Distance to the site's neighbours, change in volume per atom and substitution energy across iron-doped crystals, calculated values

For 15 iron-doped crystals I calculated the distance to the site's neighbours, change in volume per atom and substitution energy with PBE in the unnamed plane-wave code. The results are in the table that follows.

| crystal | crystal structure | defect | mean distance to neighbours (Å) | change in volume (%) | substitution energy (eV) |
|---|---|---|---|---|---|
| SrTiO3 | R3m | Fe-doped, cell of 35 atoms | 1.9559 | −0.696 | 6.442 |
| Si3GeO8 | Immm | Fe-doped, cell of 36 atoms | 1.8758 | 1.022 | 4.341 |
| In6SbAs2P3 | P31m | Fe-doped, cell of 36 atoms | 2.4463 | −1.677 | 1.330 |
| Ti3Al2Mo3C4 | P3m1 | Fe-doped, cell of 48 atoms | 1.9889 | −0.545 | 0.794 |
| ZnGeN2 | P3m1 | Fe-doped, cell of 36 atoms | 2.0002 | −0.507 | 0.713 |
| Co4RuSi10 | Immm | Fe-doped, cell of 30 atoms | 2.3449 | 0.092 | 0.555 |
| Co3NiSi8 | I4/mmm | Fe-doped, cell of 48 atoms | 2.3146 | −0.069 | 0.505 |
| YGa5Co | P4/mmm | Fe-doped, cell of 28 atoms | 2.4667 | 0.199 | 0.401 |
| TiCoNiSi6 | P3m1 | Fe-doped, cell of 36 atoms | 2.3034 | 0.119 | 0.400 |
| Zr3Co2Ni2Si5 | Pmm2 | Fe-doped, cell of 24 atoms | 2.5187 | 0.079 | 0.387 |
| Al4CoCu2Ir | Cmm2 | Fe-doped, cell of 32 atoms | 2.7318 | 0.026 | 0.331 |
| Pt2Si3 | P6_3/mmc | Fe-doped, cell of 30 atoms | 2.3730 | −1.961 | 0.325 |
| TiTaAl4 | Amm2 | Fe-doped, cell of 36 atoms | 2.7965 | −0.812 | 0.040 |
| NiPdPt2Si4 | Pm | Fe-doped, cell of 32 atoms | 2.5755 | −0.426 | −0.079 |
| CoNi3Si8 | Cmmm | Fe-doped, cell of 24 atoms | 2.3065 | −0.680 | −0.320 |

Of all entries, Fe-doped SrTiO3 shows the highest substitution energy (6.442 eV), while Fe-doped CoNi3Si8 shows the lowest substitution energy (−0.320 eV). Substitution energy and distance to the site's neighbours broadly move in opposite directions. Most crystals with a higher substitution energy have a smaller distance to the site's neighbours. One exception is Fe-doped In6SbAs2P3: its substitution energy is higher than that of Fe-doped TiCoNiSi6 (1.330 eV against 0.400 eV), yet its distance to the site's neighbours is larger (2.4463 Å against 2.3034 Å).

I treat the defects as neutral, with energies for exchanging atoms with the pure elements.